Below are 10 crystals that contain arsenic with their effective electron mass and band gap, each calculated in GPAW using r2SCAN+D3(BJ). All structures were relaxed with PBEsol before these calculations.

| crystal | structure | electron mass (mₑ) | band gap (eV) |
|---|---|---|---|
| InBAsP | Pmn2_1 | 0.35 | 0.430 |
| AlGa3Sb2As2 | Pmm2 | 0.14 | 0.480 |
| AlBAsN | R3m | 0.35 | 0.556 |
| AlGaInAs3 | P3m1 | 0.06 | 0.654 |
| Al2Ga3In3As8 | Pm | 0.07 | 0.741 |
| Ga2InAsP2 | P3m1 | 0.10 | 1.083 |
| AlGa7As5P3 | Cm | 0.12 | 1.466 |
| Al4AsP3 | P-43m | 0.30 | 1.624 |
| Al4As3P | P-43m | 0.30 | 1.698 |
| Al3Ga3As4P2 | Cm | 0.19 | 1.728 |

Of the crystals listed, 6 contain gallium. Their mean effective electron mass is 0.11 mₑ, that of the others 0.32 mₑ. The effective electron mass and the band gap show no clear relation here.